Crystals of space group I4/mcm that contain silicon: net spin moment per atom and volume per atom

The 11 crystals of space group I4/mcm that contain silicon in the table come with their net spin moment per atom and volume per atom. These are PBE results from VASP 6.6.1. The mean atomic mass follows directly from each formula.

| crystal | net moment per atom (μB) | volume per atom (Å³) | mean atomic mass (u) |
|---|---|---|---|
| V5SiBi2 | 0.000 | 16.32 | 88 |
| Nb9Co4Si | 0.000 | 15.59 | 79 |
| VMo4Si3 | 0.000 | 14.07 | 65 |
| LuCo9Si4 | 0.355 | 11.98 | 58 |
| LuNi9Si4 | 0.000 | 12.19 | 58 |
| BaNi9Si4 | 0.000 | 12.91 | 56 |
| Fe4RuSiB2 | 0.930 | 10.21 | 47 |
| MnFe4SiP2 | 1.028 | 11.31 | 46 |
| MnCo4SiB2 | 0.556 | 9.71 | 43 |
| MnFe4SiB2 | 1.054 | 9.79 | 41 |
| Mn5SiB2 | 0.961 | 9.93 | 41 |

- The 3 crystals that contain iron have a mean net spin moment per atom of 1.004 μB. The others average 0.234 μB.
- On the whole, the mean atomic mass is lower in crystals whose net spin moment per atom is larger.
- The tendency does not hold for LuCo9Si4 compared with BaNi9Si4. LuCo9Si4 has the larger net spin moment per atom, 0.355 μB against 0.000 μB. Its mean atomic mass of 58 u is still higher than the 56 u of BaNi9Si4.

Whether each of these crystals can be made is an open question here. These calculations do not answer it. Some have never been made.